### Table of cohesive energies for crystals of two elements

We calculate the cohesive energies of 10 crystals of two elements with Hartree-Fock, using VASP 6.6.1, and collect the results in the table below. The crystal structures used here are relaxed beforehand with HSE06. We take the mean atomic mass from the formula, not from the calculations.

| crystal | structure | mean atomic mass (u) | cohesive energy (eV/atom) |
|---|---|---|---|
| Na3P | ReO3 type | 24.99 | 1.1 |
| SrO2 | I4/mmm | 39.87 | 2.4 |
| ZnO | wurtzite | 40.69 | 2.3 |
| SiGe | wurtzite | 50.36 | 2.6 |
| BaO2 | I4/mmm | 56.44 | 2.4 |
| InCl | Cmcm | 75.13 | 1.8 |
| BaO | NiAs type | 76.66 | 3.0 |
| InBr | Cmcm | 97.36 | 1.6 |
| PbS | rock salt | 119.63 | 1.7 |
| InI | Cmcm | 120.86 | 1.3 |

We find no clear link between mean atomic mass and cohesive energy in these data. Of all crystals in the table, BaO has the highest cohesive energy (3.0 eV/atom) and Na3P the lowest (1.1 eV/atom). A mean cohesive energy of 2.5 eV/atom holds for the 4 crystals that contain oxygen, against 1.7 eV/atom for the remaining ones.